### Calculated maximum atomic spin moments of crystals of three elements

The table lists the maximum atomic spin moments of 8 crystals of three elements, calculated with PBE in CP2K 2026.2. Structural relaxation preceded these calculations and was carried out with PBEsol. The mean atomic mass in the table is taken from the chemical formula, not from the calculations.

| crystal | structure | mean atomic mass (u) | max. spin moment of an atom (μB) |
|---|---|---|---|
| La2CeH9 | P-3m1 | 35.58 | 0.00 |
| LaCo2P2 | I4/mmm | 63.74 | 0.43 |
| Fe5NiC2 | C2 | 45.24 | 2.00 |
| MnAlGe | P4/nmm | 51.52 | 2.03 |
| FeNi6Pt | Fm-3m | 75.39 | 3.13 |
| MnTeO | I-4m2 | 66.18 | 3.17 |
| Mn2FeNi9 | Cmmm | 57.83 | 3.42 |
| Mn2Au3Ir3 | P-4m2 | 159.68 | 4.11 |

Of the crystals listed, Mn2Au3Ir3 has the largest maximum atomic spin moment (4.11 μB) and La2CeH9 the smallest maximum atomic spin moment (0.00 μB). Crystals with a larger maximum atomic spin moment tend to have a higher mean atomic mass.

MnAlGe and LaCo2P2 run against this tendency: MnAlGe has the larger maximum atomic spin moment (2.03 μB against 0.43 μB), yet its mean atomic mass is lower (51.52 u against 63.74 u). The tendency also fails for Mn2FeNi9 relative to FeNi6Pt. With a larger maximum atomic spin moment of 3.42 μB compared with 3.13 μB, Mn2FeNi9 nevertheless shows a lower mean atomic mass, 57.83 u against 75.39 u. The 4 crystals that contain manganese have a mean maximum atomic spin moment of 3.18 μB, the others one of 1.39 μB.